For 12 crystals that contain germanium, the elastic constant C11 and minimum optical phonon frequency were computed with PBEsol, using VASP 6.6.1. The results are given in the table.

```
crystal           structure  C11 (GPa)  min. optical phonon at Γ (cm⁻¹)
GeSnS2               P4/mmm        113                          -154.49
Ge3N4                 I-43d        263                           141.84
NiSiGe         half-Heusler        179                           226.54
SiGe4SnN8               R3m        470                           149.01
ZrSiGe4N8               R3m        411                           142.64
GePbC2                P-4m2        284                           133.97
Ru2Ge3               I4/mmm        198                           101.78
GeSnO4               I4_1/a        374                           111.88
KGeI3      cubic perovskite         49                           -26.81
BaSrGe         half-Heusler         52                            95.83
GeSn2N4                 R3m        355                            96.51
Ge4TeSe3                R3m        108                            52.01
```

The minimum optical phonon frequency and the elastic constant C11 tend to go together in this table: a higher minimum optical phonon frequency usually comes with a higher elastic constant C11. NiSiGe and GeSnO4 go against this trend. NiSiGe has the higher minimum optical phonon frequency of the two (226.54 cm⁻¹ against 111.88 cm⁻¹), yet its elastic constant C11 (179 GPa) is lower than that of GeSnO4 (374 GPa).

Averaged over the 3 crystals that contain silicon, the minimum optical phonon frequency is 172.73 cm⁻¹. For the remaining crystals the mean is 61.39 cm⁻¹. Compare BaSrGe and GeSn2N4. Their minimum optical phonon frequencies are almost equal, 95.83 cm⁻¹ and 96.51 cm⁻¹, while the elastic constant C11 is 52 GPa for BaSrGe and 355 GPa for GeSn2N4. The minimum optical phonon frequency ranges from -154.49 cm⁻¹ for GeSnS2 to 226.54 cm⁻¹ for NiSiGe. A word on the phonon frequencies listed here: by convention a negative value stands for an imaginary frequency, and any such value shows that the structure is unstable in this form.